The table below lists the Debye temperature and elastic constant C11 of 15 crystals that contain ruthenium, calculated with r2SCAN in GPAW.

```
crystal,elastic Debye temperature (K),C11 (GPa)
TiRu (CsCl type),505.28,453.7
CoRu2W (P4/mmm),487.94,473.3
Ru3W (Cu3Au type),480.02,476.0
NbCoRu2 (P4/mmm),479.79,383.4
Ni3Ru (Cu3Au type),475.66,338.9
NbRu3 (Cu3Au type),469.35,402.1
LiCrRu2 (Heusler),442.61,328.2
GaRu (CsCl type),438.62,340.1
AlRu2Mo (Heusler),428.45,342.5
TaRu3 (Cu3Au type),426.19,408.9
LiRu2W (Heusler),387.41,362.7
Pd3Ru (Cu3Au type),376.01,299.7
ScRu (CsCl type),361.08,256.6
LiTaRu2 (Heusler),340.55,305.7
GaRu3 (Cu3Au type),294.05,296.8
```

At 505.28 K, the Debye temperature of TiRu is the highest in the set. At the other end, GaRu3 has a Debye temperature of 294.05 K. There is a broad tendency for a higher Debye temperature to go with a higher elastic constant C11. Ni3Ru and TaRu3 go against this tendency. Ni3Ru has the higher Debye temperature (475.66 K against 426.19 K), yet its elastic constant C11 is lower (338.9 GPa against 408.9 GPa). Ru3W and Ni3Ru have almost the same Debye temperature (480.02 K and 475.66 K) but clearly different values of elastic constant C11 (476.0 GPa and 338.9 GPa).